**Table of maximum atomic spin moments for crystals of three elements**

We now look at 9 crystals of three elements. Their maximum atomic spin moments, as given below, come from PBE+U calculations carried out in VASP 6.6.1. Unlike the other columns, the mean atomic mass needs no calculation of the crystal. The formula fixes it.

| crystal | structure | max. spin moment of an atom (μB) | mean atomic mass (u) |
|---|---|---|---|
| K2V4O9 | C2/m | 1.1 | 28.4 |
| SrNi2F8 | I422 | 1.1 | 32.5 |
| Sr4Co2O7 | Cmce | 1.9 | 44.6 |
| Ti2VO5 | Cmcm | 2.3 | 28.3 |
| FeCo2O4 | Imma | 4.3 | 34.0 |
| Ba2MnO3 | C2/c | 4.4 | 62.9 |
| Eu2In2O5 | Pbam | 6.7 | 68.2 |
| SrGd2Se4 | I-42d | 6.9 | 102.6 |
| Gd3Mg2Tl2 | P6_3/mmc | 7.0 | 132.7 |

Crystals with a larger maximum atomic spin moment mostly have a higher mean atomic mass as well, although this is a tendency rather than a strict rule. An exception appears with Ti2VO5 and SrNi2F8. The mean atomic mass of Ti2VO5 is lower (28.3 u, against 32.5 u for SrNi2F8), even though Ti2VO5 has the larger maximum atomic spin moment (2.3 μB, against 1.1 μB).